Distance to the site's neighbours and change in volume per atom calculated for point defects in crystals that contain oxygen

For 10 point defects in crystals that contain oxygen, the distance to the site's neighbours and change in volume per atom were calculated with PBEsol using VASP 6.6.1 and are given below.

```
crystal    crystal structure                                                               defect  mean distance to neighbours (Å)  change in volume (%)
Mg3Zn2O5                R-3m                                           Ga-doped, cell of 40 atoms                             2.07                  1.23
Ba2ZrHfO6             P4/mmm                                           Na-doped, cell of 30 atoms                             2.99                 -0.50
Zn3AlGaO6                R3m                                           Mg-doped, cell of 44 atoms                             1.97                  0.31
Na2LiSbO4              P-6m2   Mg-doped, −1% biaxial strain in the (0001) plane, cell of 32 atoms                             1.98                  1.33
Mg2ZnHgO4               Pmmm                        25% Sb, +1% biaxial strain in the (100) plane                             2.38                  5.52
MgAl2O4                  R3m                                           Hg-doped, cell of 28 atoms                             2.15                  5.31
NbCrO4                 I-4m2                                                                25% N                             1.93                 -0.63
ZrNbO4                 P-4m2  Si-doped, −2.4% biaxial strain in the (001) plane, cell of 24 atoms                             2.14                 -0.75
ZnSiO3                   R32                                           Fe-doped, cell of 40 atoms                             1.95                  1.38
CeO2                fluorite                                            F-doped, cell of 24 atoms                             2.41                  1.25
```

In this set, NbCrO4 with 25% N has the smallest distance to the site's neighbours, 1.93 Å, and Na-doped Ba2ZrHfO6 the largest, 2.99 Å. A plot of the change in volume per atom against the distance to the site's neighbours would show no clear trend for this set. With nearly equal distance to the site's neighbours, 2.38 Å for Mg2ZnHgO4 with 25% Sb and 2.41 Å for F-doped CeO2, the two crystals still differ clearly in change in volume per atom, 5.52 % compared with 1.25 %.